Computed surface energy and maximum atomic spin moment for films that contain tellurium

The values in the table below are the surface energy and maximum atomic spin moment of 9 films that contain tellurium, calculated with PBEsol using VASP 6.6.1.

| crystal | crystal structure | film | surface energy (J/m²) | max. spin moment of an atom (μB) |
|---|---|---|---|---|
| Mn2TeSe(11-20) | R3m | 4.2 Å | 0.370 | 4.323 |
| MnHgTeSe(11-20) | P3m1 | 8.8 Å | 0.246 | 4.259 |
| MnHgTe2(11-20) | R3m | 4.5 Å | 0.251 | 4.247 |
| MnTe(110) | rock salt | 3.9 Å | 0.485 | 4.177 |
| ZnCrTe2(11-20) | R-3m | 3.9 Å | 0.472 | 3.628 |
| CrGeTe2(001) | Pnnm | 4.0 Å | 0.334 | 3.623 |
| Cr2Te3(11-20) | R-3 | 6.8 Å | 0.644 | 3.172 |
| Cr2SbTe(11-20) | P-6m2 | 4.0 Å | 0.696 | 3.134 |
| FeTe2(001) | Pnnm | 7.7 Å | 1.090 | 1.914 |

The maximum atomic spin moment and the surface energy broadly run against each other here, so that a larger maximum atomic spin moment usually comes with a lower surface energy. An example that does not follow the pattern is Mn2TeSe(11-20), whose maximum atomic spin moment of 4.323 μB exceeds the 4.247 μB of MnHgTe2(11-20), while the surface energy of Mn2TeSe(11-20) (0.370 J/m²) is higher than that of MnHgTe2(11-20) (0.251 J/m²). The largest maximum atomic spin moment belongs to Mn2TeSe(11-20) and the smallest maximum atomic spin moment belongs to FeTe2(001), with values of 4.323 μB and 1.914 μB.